## Computed band gaps of crystals that contain chlorine

The band gaps given here for 11 crystals that contain chlorine were obtained by calculation, using PBE0@PBE as implemented in GPAW. Structural relaxation was done beforehand with PBE, and the values here were calculated on those structures. The mean atomic mass depends only on the formula and is listed for reference, not as a calculated result.

<table>
<tr><th>crystal</th><th>structure</th><th>mean atomic mass (u)</th><th>band gap (eV)</th></tr>
<tr><td>GaHgS2Cl</td><td>P2/m</td><td>73.98</td><td>2.2</td></tr>
<tr><td>In4Tl4I3Br4Cl</td><td>I4mm</td><td>125.79</td><td>2.8</td></tr>
<tr><td>Ag2BrCl</td><td>R-3m</td><td>82.77</td><td>2.8</td></tr>
<tr><td>LiAg3Br2Cl2</td><td>P4mm</td><td>70.16</td><td>2.9</td></tr>
<tr><td>BiSeCl</td><td>Pnma</td><td>107.80</td><td>2.9</td></tr>
<tr><td>In4Tl4IBr4Cl3</td><td>I4mm</td><td>114.35</td><td>2.9</td></tr>
<tr><td>LiCl</td><td>CsCl type</td><td>21.20</td><td>6.3</td></tr>
<tr><td>LaY3Cl12</td><td>P-6</td><td>51.94</td><td>6.9</td></tr>
<tr><td>Na3LiCl4</td><td>P-43m</td><td>27.21</td><td>7.0</td></tr>
<tr><td>Cs2NaLuCl6</td><td>Fm-3m</td><td>67.65</td><td>7.4</td></tr>
<tr><td>BaCa3Cl4F4</td><td>I4mm</td><td>39.61</td><td>7.9</td></tr>
</table>

Of all crystals in the table, BaCa3Cl4F4 has the largest band gap (7.9 eV) and GaHgS2Cl the smallest (2.2 eV). Crystals with a higher mean atomic mass mostly have a smaller band gap, though not in every case. Compare In4Tl4IBr4Cl3 with GaHgS2Cl. Although In4Tl4IBr4Cl3 has the higher mean atomic mass (114.35 u, against 73.98 u for GaHgS2Cl), its band gap of 2.9 eV is larger than the 2.2 eV of GaHgS2Cl. Likewise, Cs2NaLuCl6 has a higher mean atomic mass than LiCl (67.65 u and 21.20 u), yet the band gap of Cs2NaLuCl6 (7.4 eV) is larger than the band gap of LiCl (6.3 eV). The mean band gap is 2.8 eV for the 4 crystals that contain bromine and 5.8 eV for all the others.